On the lattice parameters a of crystals of space group C2/m

For 7 crystals of space group C2/m, the lattice parameters a were calculated with vdW-DF3-opt2, using Quantum ESPRESSO. The results are collected in the following table. The column with the mean atomic mass did not come from the calculations but from the formulas.

| crystal | a (Å) | mean atomic mass (u) |
|---|---|---|
| AlWS4 | 10.72 | 57 |
| Nb2Se5 | 10.00 | 83 |
| Nb2S5 | 9.54 | 49 |
| GaWS4 | 10.84 | 64 |
| H4C9N2O | 10.32 | 10 |
| NbO2 | 13.23 | 42 |
| Nb2PdSe2S4 | 12.14 | 64 |

Between the mean atomic mass and the lattice parameter a, no clear relation could be made out for these crystals. Of all the crystals listed, NbO2 had the largest lattice parameter a and Nb2S5 the smallest.